The table lists maximum gap near the Fermi level and maximum atomic spin moment for 10 point defects in crystals that contain barium. We compute every value with r2SCAN, running VASP. Before these calculations, we relax the crystal structures with a different method, PBEsol.

| crystal | crystal structure | defect | max. gap near the Fermi level (eV) | max. spin moment of an atom (μB) |
|---|---|---|---|---|
| BaLiH3 | cubic perovskite | H vacancy, cell of 39 atoms | 1.64 | 0.0 |
| Ba2BrClF2 | P4mm | F vacancy, cell of 23 atoms | 4.24 | 0.0 |
| BaTiO3 | R3m | Sr-doped, cell of 35 atoms | 3.04 | 0.1 |
| Ba2CuClO2 | R-3m | Cu vacancy, cell of 23 atoms | 2.77 | 0.2 |
| Ba3HfTi2O9 | Cmm2 | O vacancy (next to 1 Hf and 1 Ti), cell of 29 atoms | 2.23 | 0.3 |
| Ba2TeS | R-3m | 14.3% As, −0.75% biaxial strain in the (0001) plane | 1.13 | 0.3 |
| BaSnO3 | cubic perovskite | Tl-doped, cell of 40 atoms | 0.99 | 0.3 |
| BaZrO3 | I4/mcm | 16.7% N | 1.91 | 0.6 |
| Ba2TiMnO6 | Fm-3m | Pb-doped, cell of 40 atoms | 1.43 | 2.7 |
| BaLa2MnS5 | I4/mcm | Lu-doped, cell of 36 atoms | 0.93 | 4.1 |

Maximum gap near the Fermi level and maximum atomic spin moment tend to pull in opposite directions here: a larger maximum gap near the Fermi level usually comes with a smaller maximum atomic spin moment. The Cu vacancy in Ba2CuClO2 breaks this: its maximum gap near the Fermi level is 2.77 eV against 1.64 eV for the H vacancy in BaLiH3, so it has the larger maximum gap near the Fermi level, yet its maximum atomic spin moment of 0.2 μB is larger than the 0.0 μB of the H vacancy in BaLiH3. We also see it for BaZrO3 with 16.7% N compared with Ba2TeS with 14.3% As: BaZrO3 with 16.7% N has the larger maximum gap near the Fermi level, 1.91 eV to 1.13 eV, while its maximum atomic spin moment of 0.6 μB is larger than the 0.3 μB we get for Ba2TeS with 14.3% As.